### Crystals of space group Cm that contain sulfur compared by minimum direct gap, mean nearest-neighbour distance and effective hole mass

Values: minimum direct gap, mean nearest-neighbour distance and effective hole mass of 12 crystals of space group Cm that contain sulfur, obtained from PBEsol calculations run in VASP 6.6.1.

| crystal | minimum direct gap (eV) | mean nearest-neighbour distance (Å) | hole mass (mₑ) |
|---|---|---|---|
| Cs2RbKS6 | 1.47 | 2.57 | 3.0 |
| Cd2Bi2S4IBr | 1.73 | 2.65 | 1.1 |
| AlInS3 | 1.80 | 2.38 | 1.0 |
| Zn4Pb4SeS7 | 1.81 | 2.43 | 0.7 |
| Zn2Pb3Se2S3 | 1.12 | 2.48 | 0.7 |
| LiLu4CuAg2S8 | 1.76 | 2.42 | 0.6 |
| Mg3Hg3Se2S4 | 0.65 | 2.51 | 0.5 |
| ZnCu2SiSeS3 | 1.03 | 2.22 | 0.5 |
| Mg5HgTe2Se3S | 1.33 | 2.58 | 0.5 |
| BeCd5SeS5 | 1.17 | 2.40 | 0.4 |
| Ge3PbS4 | 1.06 | 2.44 | 0.3 |
| Cd5SeS4 | 0.84 | 2.54 | 0.2 |

- The largest minimum direct gap belongs to Zn4Pb4SeS7 (1.81 eV), the smallest to Mg3Hg3Se2S4 (0.65 eV).
- In most pairs of crystals, the one with the larger minimum direct gap also has the larger effective hole mass.
- The trend fails for Zn4Pb4SeS7 against Cs2RbKS6. With the larger minimum direct gap (1.81 eV against 1.47 eV), Zn4Pb4SeS7 has the smaller effective hole mass (0.7 mₑ against 3.0 mₑ).
- Mean minimum direct gap: 1.14 eV for the 7 crystals that contain selenium, 1.56 eV for the rest.

Whether every crystal here can be made is not shown by such calculations, and some exist only on paper.